Table of lattice parameter a, minimum direct gap and density for crystals with the wurtzite structure

For 6 crystals with the wurtzite structure, the lattice parameter a, minimum direct gap and density given here come from PBE+SOC calculations run in SIESTA.

| crystal | a (Å) | minimum direct gap (eV) | density (g/cm³) |
|---|---|---|---|
| LiI | 4.62 | 4.169 | 3.22 |
| GaP | 3.90 | 1.278 | 3.94 |
| BeTe | 3.98 | 3.062 | 5.04 |
| ZnTe | 4.37 | 1.109 | 5.45 |
| ZnO | 3.29 | 0.954 | 5.50 |
| CdTe | 4.67 | 0.489 | 5.56 |

The minimum direct gaps span 0.489 eV (CdTe) to 4.169 eV (LiI). The minimum direct gap tends to run against the density: a higher density usually comes with a smaller minimum direct gap. The tendency does not hold for BeTe and GaP. With a higher density (5.04 g/cm³ against 3.94 g/cm³), BeTe still has a larger minimum direct gap (3.062 eV against 1.278 eV).